Calculated mean nearest-neighbour distance, minimum direct gap and electron affinity of films with (001) faces that contain arsenic

The mean nearest-neighbour distance, minimum direct gap and electron affinity of 7 films with (001) faces that contain arsenic follow, all computed in the unnamed plane-wave code with PBEsol.

| crystal | crystal structure | film | mean nearest-neighbour distance (Å) | minimum direct gap (eV) | electron affinity (eV) |
|---|---|---|---|---|---|
| NaMgAs(001) | P4/nmm | 14.2 Å | 2.8228 | 1.1 | 1.970 |
| LaAs2(001) | P2_1/c | 10.2 Å | 2.6593 | 0.4 | 3.325 |
| Cd2As3I(001) | C2/c | 7.8 Å | 2.5944 | 0.5 | 4.397 |
| PtSbAs(001) | P2_13 | 6.2 Å | 2.4832 | 0.4 | 4.535 |
| RhAsTe(001) | P2_13 | 6.2 Å | 2.4470 | 0.3 | 4.550 |
| Rh4SbAs3Te4(001) | – | 12 Å, Sb at the surface | 2.4936 | 0.3 | 4.630 |
| CuPbAsO4(001) | P-1 | 15.0 Å | 1.8268 | 1.7 | 4.820 |

The mean nearest-neighbour distance ranges from 1.8268 Å for CuPbAsO4(001) to 2.8228 Å for NaMgAs(001). Sorting by electron affinity roughly reverses the order by mean nearest-neighbour distance: the larger the electron affinity, the smaller the mean nearest-neighbour distance, on the whole. Compare Rh4SbAs3Te4(001) with PtSbAs(001): the electron affinity of Rh4SbAs3Te4(001) is larger at 4.630 eV (against 4.535 eV), but its mean nearest-neighbour distance of 2.4936 Å is larger than the 2.4832 Å of PtSbAs(001).